Minimum direct gaps of crystals of three elements

The table below lists the minimum direct gaps of 6 crystals of three elements, calculated with r2SCAN in GPAW 26.7.0. All structures had first been relaxed with a separate method, LDA. The mean atomic mass column needs no calculation of the crystal. The formula fixes it.

```
crystal  structure  minimum direct gap (eV)  mean atomic mass (u)
AlCuO2    P6_3/mmc                    2.845                  30.6
CuScO2    P6_3/mmc                    2.577                  35.1
SrMgO2        R-3m                    4.665                  36.0
GaCuO2    P6_3/mmc                    2.363                  41.3
InCuO2    P6_3/mmc                    1.317                  52.6
ScInSe3   P6_3/mmc                    0.711                  79.3
```

SrMgO2 has the largest minimum direct gap, 4.665 eV, and ScInSe3 the smallest, 0.711 eV. Compare the mean atomic mass and minimum direct gap columns: a higher mean atomic mass tends to go with a smaller minimum direct gap.

One pair that goes against it is SrMgO2 (mean atomic mass 36.0 u, minimum direct gap 4.665 eV) and AlCuO2 (mean atomic mass 30.6 u, minimum direct gap 2.845 eV). SrMgO2 has the higher mean atomic mass, yet its minimum direct gap is larger. A series in which one element moves down its group shows the minimum direct gap decreasing at every step: AlCuO2 2.845 eV, GaCuO2 2.363 eV, InCuO2 1.317 eV.